## Crystals with the cubic Laves structure: density of states near the Fermi level, lattice parameter a and density

We calculate the density of states near the Fermi level, lattice parameter a and density of 6 crystals with the cubic Laves structure with LAK in VASP, and the following table reports the results. The calculations do not produce the mean atomic mass. We obtain it from the formula.

```
crystal  DOS within 0.2 eV of the Fermi level (states/eV per atom)  a (Å)  mean atomic mass (u)  density (g/cm³)
CaAl2                                                         0.41   7.97                 31.35             2.47
CaRh2                                                         0.99   7.64                 81.97             7.32
YAl2                                                          0.54   7.89                 47.62             3.87
TiMo2                                                         0.51   7.49                 79.92             7.58
LaAl2                                                         0.57   8.20                 64.29             4.65
ZrMo2                                                         0.51   7.71                 94.37             8.22
```

Among these crystals, LaAl2 has the largest lattice parameter a, 8.20 Å, and TiMo2 the smallest, 7.49 Å. On the whole, the density falls as the lattice parameter a rises, although the trend admits exceptions. Compare LaAl2 with CaAl2. The lattice parameter a of LaAl2 is larger (8.20 Å against 7.97 Å), while its density is higher (4.65 g/cm³ against 2.47 g/cm³). A mean lattice parameter a of 8.02 Å characterizes the 3 crystals that contain aluminium, compared with 7.61 Å for the others.